Films with (110) faces: work function and density of states near the Fermi level

The work function and density of states near the Fermi level of 16 films with (110) faces were obtained from rev-vdW-DF2 calculations run in VASP, and the results are tabulated here. The crystal structures had been relaxed with PBEsol before these calculations.

| crystal | crystal structure | film | work function (eV) | DOS within 0.2 eV of the Fermi level (states/eV per atom) |
|---|---|---|---|---|
| Cs2WCl6(110) | – | 7 Å, Cl at the surface | 4.3 | 1.508 |
| HfCo(110) | CsCl type | 11.0 Å | 4.2 | 0.789 |
| TiN(110) | rock salt | 4.5 Å | 3.5 | 0.582 |
| NiPt(110) | P4/mmm | 17.1 Å | 5.6 | 1.619 |
| FeRh2(110) | – | 8 Å, Fe at the surface | 4.4 | 1.343 |
| V2MnCo(110) | P4/mmm | 8.1 Å | 4.8 | 0.947 |
| Fe3Sn(110) | Fm-3m | 8.4 Å | 4.7 | 0.948 |
| Zr2AsN(110) | – | 8 Å, As at the surface | 3.8 | 0.515 |
| Al2Cu(110) | antifluorite | 8.1 Å | 4.7 | 0.482 |
| TiSi(110) | rock salt | 10.7 Å | 4.7 | 0.795 |
| YAuPb(110) | half-Heusler | 11.9 Å | 4.1 | 0.479 |
| Al3Ga2Ir5(110) | – | 11 Å, Ga at the surface | 5.2 | 0.323 |
| YSb(110) | rock salt | 6.5 Å | 4.2 | 0.435 |
| CoSi2(110) | fluorite | 7.5 Å | 5.2 | 0.633 |
| AlIr(110) | – | 11 Å, Al at the surface | 5.3 | 0.327 |
| Pd2Ir7Ru5Si14(110) | – | 15 Å, Pd at the surface | 5.0 | 0.554 |

Sorting the crystals by work function did not bring the densities of states near the Fermi level into any clear order. The highest density of states near the Fermi level in the table, 1.619 states/eV per atom, was found for NiPt(110). The lowest, 0.323 states/eV per atom, was found for Al3Ga2Ir5(110). A mean density of states near the Fermi level of 0.377 states/eV per atom was found for the 3 crystals that contain aluminium, compared with 0.857 states/eV per atom for the remaining ones.